**Results for films that contain oxygen: ionisation energy and band gap**

For 6 films that contain oxygen, the ionisation energy and band gap were computed with SIESTA using vdW-DF-C09. The values are collected in the table below.

```
crystal       crystal structure   film  ionisation energy (eV)  band gap (eV)
LaYO3(010)               P2_1/m  5.6 Å                   3.737           2.86
LaTaO4(010)                P2/c  5.7 Å                   6.723           4.24
Lu2O3(10-11)              P-3m1  8.1 Å                   5.512           3.53
NaClO3(001)              P2_1/m  6.2 Å                   6.631           4.97
MgZnO2(110)              P4/mmm  8.6 Å                   4.592           1.44
LaCuSeO(100)             P4/nmm  8.0 Å                   3.787           1.52
```

Within this set, LaTaO4(010) shows the highest ionisation energy and LaYO3(010) the lowest. Where the ionisation energy is higher, the band gap is usually larger too. A comparison of MgZnO2(110) with LaYO3(010) runs the other way. With 4.592 eV against 3.737 eV, the ionisation energy of MgZnO2(110) is higher, while its band gap, 1.44 eV against 2.86 eV, is smaller.